For 20 films that contain oxygen, the table lists band gap, ionisation energy and electron affinity as calculated at the PBE level in SIESTA. The geometries come from a prior relaxation with PBEsol.

\begin{tabular}{lrrrrr}
\hline
crystal & crystal structure & film & band gap (eV) & ionisation energy (eV) & electron affinity (eV) \\
\hline
CdAs2O6(11-20) & P-31m & 7.3 Å & 1.61 & 7.447 & 5.84 \\
GeO2(001) & rutile & 5.8 Å & 2.23 & 7.994 & 5.77 \\
SrMoSnO6(11-20) & P312 & 8.0 Å & 1.41 & 6.895 & 5.49 \\
CdSnO3(0001) & R-3 & 20.0 Å & 1.34 & 6.283 & 4.94 \\
AlInO3(11-20) & R3c & 7.7 Å & 1.82 & 6.542 & 4.73 \\
AlGaO3(001) & C2/m & 22.2 Å & 1.95 & 6.629 & 4.68 \\
AlInCdO4(11-20) & R3m & 8.3 Å & 1.27 & 5.747 & 4.47 \\
BiVO4(001) & I4\_1/a & 5.8 Å & 2.62 & 7.028 & 4.41 \\
MgHgO2(11-20) & P3m1 & 6.7 Å & 1.57 & 5.669 & 4.10 \\
MgGaInO4(11-20) & R3m & 6.7 Å & 1.86 & 5.943 & 4.08 \\
Mg2As2O7(110) & C2/m & 10.2 Å & 3.40 & 7.416 & 4.01 \\
SrCaTi2O6(100) & I-42m & 10.8 Å & 2.62 & 6.100 & 3.48 \\
LaTaO4(010) & Cmc2\_1 & 7.3 Å & 3.20 & 6.245 & 3.04 \\
ZrHfO4(010) & P2\_1/m & 3.6 Å & 3.66 & 5.914 & 2.25 \\
Al8In2O15(0001) & – & 11 Å, In at the surface & 2.25 & 4.484 & 2.24 \\
MgScGaO4(11-20) & R3m & 4.9 Å & 3.16 & 5.382 & 2.22 \\
Sc2O3(11-20) & R-3 & 5.4 Å & 3.63 & 5.604 & 1.98 \\
ZrO2(001) & P4\_2/mnm & 4.8 Å & 2.49 & 4.431 & 1.94 \\
BaLa2ZrO6(001) & P2\_1/c & 6.0 Å & 3.01 & 4.354 & 1.34 \\
Y2O3(0001) & R-3c & 14.9 Å & 2.89 & 3.275 & 0.39 \\
\hline
\end{tabular}

The band gap is largest for ZrHfO4(010) and smallest for AlInCdO4(11-20). On the whole, the band gap falls as the electron affinity rises, though not for every pair. The tendency does not hold for Mg2As2O7(110) and ZrO2(001). Although Mg2As2O7(110) has the larger electron affinity, 4.01 eV compared with 1.94 eV, its band gap of 3.40 eV is larger than the 2.49 eV of ZrO2(001). Mean band gap: 1.41 eV for the 3 crystals that contain cadmium, 2.57 eV for the rest. With electron affinity values of 2.25 eV and 2.24 eV, ZrHfO4(010) and Al8In2O15(0001) are almost equal in this respect, yet their band gap differs clearly: 3.66 eV against 2.25 eV.